Results for crystals that contain tellurium: Young's modulus, bulk modulus and density

Using UPET 0.3.1 with PET-OMat-S, we obtained the Young's modulus, bulk modulus and density of 13 crystals that contain tellurium, listed in the table below. The mean atomic mass is not a result of the calculations. It follows directly from the formula.

| crystal | structure | Young's modulus (GPa) | bulk modulus (GPa) | mean atomic mass (u) | density (g/cm³) |
|---|---|---|---|---|---|
| Zn5TeSeS3 | Imm2 | 74 | 60 | 63 | 4.6 |
| Li2VTe2 | P-4m2 | 24 | 24 | 64 | 4.0 |
| Mg7PbTe2Se6 | Amm2 | 26 | 39 | 69 | 3.8 |
| Zn3Cd2Te2S3 | R3m | 52 | 48 | 77 | 4.9 |
| AlGa2In3Te4S4 | Pm | 18 | 35 | 82 | 4.9 |
| Cd8TeSe4S3 | R3m | 40 | 45 | 90 | 5.1 |
| Zn5Te4Se | R3m | 54 | 45 | 92 | 5.4 |
| Zn2Hg2TeS3 | P3m1 | 42 | 49 | 94 | 6.1 |
| Mg4Cd4Te7Se | P3m1 | 34 | 36 | 95 | 4.6 |
| Ba2Sr2TeSe3 | P4/mmm | 54 | 35 | 102 | 4.7 |
| Ag2HgSiTe4 | I-42m | 37 | 38 | 119 | 6.1 |
| HfTiTe2 | P-62m | 152 | 96 | 120 | 8.8 |
| Pb8TeSe3S4 | Pm | 60 | 46 | 134 | 7.7 |

At the top of the Young's modulus range stands HfTiTe2 with 152 GPa. At the bottom stands AlGa2In3Te4S4 with 18 GPa. The Young's modulus and the bulk modulus tend to move together. Where the Young's modulus is higher, the bulk modulus is mostly higher too. Compare Ba2Sr2TeSe3 and Mg7PbTe2Se6: the Young's modulus is 54 GPa for Ba2Sr2TeSe3 and 26 GPa for Mg7PbTe2Se6, while the bulk modulus is 35 GPa and 39 GPa. Against the tendency, the bulk modulus of Ba2Sr2TeSe3 is lower.